Calculations with MACE-MPA-0 in MACE give the mean nearest-neighbour distance and surface energy of the 11 films that contain lanthanum shown in the table.

```
crystal            crystal structure    film  mean nearest-neighbour distance (Å)  surface energy (J/m²)
LaCO(010)                       C2/m   4.0 Å                               1.9246                  0.908
SrLaGaO4(100)                   I4mm   5.8 Å                               2.0915                  1.140
LaScO3(10-10)               P6_3/mmc   9.7 Å                               2.1276                  0.672
LaLuO3(100)                     Pnma  12.0 Å                               2.2043                  1.068
LaYO3(11-20)                   P-3m1   5.7 Å                               2.2489                  1.167
LaRu2P2(101)                  I4/mmm  11.3 Å                               2.4866                  1.314
LaNiSi2(001)                    Cmcm   8.2 Å                               2.5146                  1.222
La2CuAgSi2(11-20)              P-6m2   6.4 Å                               2.6276                  1.065
LaCuAg(11-20)                  P-6m2   4.6 Å                               2.8326                  0.847
LaSe(110)                  rock salt  17.0 Å                               3.0108                  0.838
LaScTe(100)                   P4/nmm   4.4 Å                               3.0601                  0.796
```

The surface energy ranges from 0.672 J/m² for LaScO3(10-10) to 1.314 J/m² for LaRu2P2(101). Knowing the mean nearest-neighbour distance of a crystal in this table says little about its surface energy. The mean nearest-neighbour distance hardly separates SrLaGaO4(100) (2.0915 Å) from LaScO3(10-10) (2.1276 Å). The surface energy does: 1.140 J/m² against 0.672 J/m².